## The band gaps of crystals of space group P4/nmm

Below are calculated values for 6 crystals of space group P4/nmm. The table gives the band gaps, computed with PBE in FLEUR. These calculations start from structures relaxed with a different method, LDA. The formula alone gives the mean atomic mass. No calculation was needed for it.

| crystal | band gap (eV) | mean atomic mass (u) |
|---|---|---|
| BaCdAsF | 1.0 | 85.92 |
| Cr2As | 0.0 | 59.64 |
| PrClO | 0.0 | 64.12 |
| Fe2As | 0.0 | 62.20 |
| BaCdPF | 1.1 | 74.93 |
| BaCdSbF | 0.3 | 97.62 |

As a tendency, the band gap is larger in crystals whose mean atomic mass is higher. BaCdSbF and BaCdPF break the tendency. With 97.62 u, BaCdSbF has a higher mean atomic mass than BaCdPF, which has 74.93 u. Yet the band gap of BaCdSbF, 0.3 eV, is smaller than that of BaCdPF, 1.1 eV. Down the group, the band gap falls without a break: BaCdPF 1.1 eV, BaCdAsF 1.0 eV, BaCdSbF 0.3 eV. Band gaps from PBE are usually smaller than measured ones.